### A survey of films with (0001) faces: computed mean nearest-neighbour distance and surface energy

The table below collects the mean nearest-neighbour distance and surface energy of 14 films with (0001) faces, all of which were calculated at the PET-OMat-S level with UPET.

| crystal | crystal structure | film | mean nearest-neighbour distance (Å) | surface energy (J/m²) |
|---|---|---|---|---|
| Mg3Au(0001) | P-3c1 | 4.3 Å | 2.7485 | 0.7 |
| Rh(0001) | hcp | 17.5 Å | 2.6815 | 2.0 |
| FeCo2(0001) | CdI2 type | 12.3 Å | 2.4791 | 2.1 |
| Ti3Se4(0001) | P6_3/m | 3.6 Å | 2.4785 | 0.4 |
| Li3Ga2(0001) | R-3m | 13.8 Å | 2.5982 | 1.7 |
| GeO2(0001) | P3_221 | 7.6 Å | 1.7704 | 0.8 |
| In2O3(0001) | R-3c | 9.7 Å | 2.1043 | 1.0 |
| Ir2Ru(0001) | CdI2 type | 13.4 Å | 2.6625 | 2.0 |
| Al2S3(0001) | R-3c | 8.2 Å | 2.3774 | 0.0 |
| Sr3CrN3(0001) | P6_3/m | 5.3 Å | 2.0663 | 0.4 |
| Lu(0001) | hcp | 10.9 Å | 3.3398 | 0.9 |
| Na3Sb(0001) | P6_3/mmc | 19.1 Å | 3.1287 | 0.2 |
| TaSi2(0001) | P6_222 | 6.6 Å | 2.5727 | 2.0 |
| K3Sb(0001) | P6_3/mmc | 5.3 Å | 3.6169 | 0.2 |

No consistent connection between the surface energy and the mean nearest-neighbour distance emerges from these data. The highest surface energy in the set belongs to FeCo2(0001) (2.1 J/m²), and the lowest to Al2S3(0001) (0.0 J/m²).